### Calculated band gap and formation energy of crystals that contain sulfur

Below are 16 crystals that contain sulfur with their band gap and formation energy. All values were calculated with r2SCAN using VASP.

| crystal | structure | band gap (eV) | formation energy (eV/atom) |
|---|---|---|---|
| Ag4SiGeS6 | P1 | 1.3 | -0.384 |
| Hg5Se2S3 | I-4m2 | 0.0 | -0.209 |
| Zn2Hg2SeS3 | R3m | 0.6 | -0.527 |
| HgPbSeS | Pmm2 | 0.5 | -0.289 |
| Ba3Se2S | Immm | 2.4 | -2.398 |
| Mg3ZnBe2Cd2S8 | P2 | 3.2 | -1.202 |
| Zn3Pb3Te5S | P3m1 | 1.0 | -0.423 |
| HgGeS | P3m1 | 1.2 | -0.136 |
| Ca3Zn2CdSe3S3 | P31m | 2.0 | -1.439 |
| AlCdSbS | R3m | 0.6 | -0.577 |
| Mg7Zn2CdSe4S6 | P1 | 2.8 | -1.350 |
| InS | rock salt | 0.0 | -0.538 |
| Mg2TeS | I-42d | 3.1 | -1.327 |
| Zn2CdS3 | Imm2 | 2.1 | -0.911 |
| CuHgSeS | P3m1 | 0.0 | -0.163 |
| PtS | zinc blende | 0.0 | -0.027 |

Crystals with a higher formation energy tend to have a smaller band gap. Compare HgGeS with InS. Although the formation energy of HgGeS is higher (-0.136 eV/atom against -0.538 eV/atom), its band gap is larger, at 1.2 eV against 0.0 eV. For the 3 crystals that contain magnesium, the mean band gap comes to 3.0 eV. The remaining crystals average 0.9 eV.